Effective electron mass, minimum direct gap and volume per atom of crystals of three elements

Here we have 9 crystals of three elements, and for each one the table lists the effective electron mass, minimum direct gap and volume per atom, which we calculated with rev-vdW-DF2 in VASP.

```
crystal  structure  electron mass (mₑ)  minimum direct gap (eV)  volume per atom (Å³)
TeH2O3          P1                0.81                     3.52                 10.92
AuBiF4        Cmmm                0.67                     0.40                 19.18
ScB5N6       P-62m                0.66                     2.41                  9.44
ZnSnO2          Cm                0.63                     2.09                 14.64
Sn6SeO5       Amm2                0.40                     1.01                 19.84
Na2ICl        Amm2                0.35                     3.18                 29.70
MgSiO3         R3m                0.29                     0.35                 11.22
Sn3Se5S       P31m                0.28                     0.81                 25.74
In2SeS       P-6m2                0.09                     0.39                 28.37
```

Now compare volume per atom with effective electron mass: crystals with a larger volume per atom mostly have a smaller effective electron mass. Against the trend, AuBiF4 has a larger volume per atom than MgSiO3, 19.18 Å³ against 11.22 Å³, and an effective electron mass that is larger, 0.67 mₑ against 0.29 mₑ. There is another exception in Na2ICl and Sn3Se5S. Of the two, Na2ICl has the larger volume per atom, 29.70 Å³ against 25.74 Å³, yet its effective electron mass is larger than that of Sn3Se5S: 0.35 mₑ compared with 0.28 mₑ.